# Calculated Poisson's ratio and c-axis Drude plasma energy of crystals of two elements

This table holds calculated Poisson's ratio and c-axis Drude plasma energy for 17 crystals of two elements. The calculations were done in the unnamed plane-wave code at the PBEsol level.

| crystal | Poisson's ratio | c-axis Drude plasma energy (eV) |
|---|---|---|
| TaNb (P4/nmm) | 0.371 | 8.598 |
| Al3Ag (P4/mmm) | 0.300 | 7.899 |
| TaNb (P4/mmm) | 0.385 | 7.483 |
| NbMo2 (P4/mmm) | 0.322 | 7.455 |
| RhRu2 (CdI2 type) | 0.240 | 6.957 |
| NiIr3 (P4/mmm) | 0.260 | 6.909 |
| AlAg (P-3m1) | 0.380 | 5.852 |
| PdTe2 (CdI2 type) | 0.313 | 5.364 |
| In2Ir (I4/mcm) | 0.326 | 5.289 |
| NbSi2 (I4/mmm) | 0.197 | 4.683 |
| Ti2Zn (P6_3/mmc) | 0.323 | 4.496 |
| AgRu3 (I4/mmm) | 0.293 | 4.125 |
| HfH2 (I4/mmm) | 0.394 | 4.100 |
| TaNi3 (I4/mmm) | 0.314 | 3.833 |
| TiB2 (P6/mmm) | 0.122 | 3.365 |
| Ti3Pd2 (I4/mmm) | 0.342 | 2.780 |
| SrSi2 (R-3m) | 0.212 | 2.757 |

Of the crystals in the table, HfH2 has the highest Poisson's ratio (0.394) and TiB2 the lowest (0.122). The c-axis Drude plasma energy does not follow the Poisson's ratio in any clear way here. With a Poisson's ratio of 0.322 for NbMo2 and 0.323 for Ti2Zn, the two are almost equal in Poisson's ratio. Their c-axis Drude plasma energy, however, differs clearly: 7.455 eV against 4.496 eV. If we separate the 3 crystals that contain tantalum from the rest, their mean Poisson's ratio is 0.357, against 0.287 for the rest.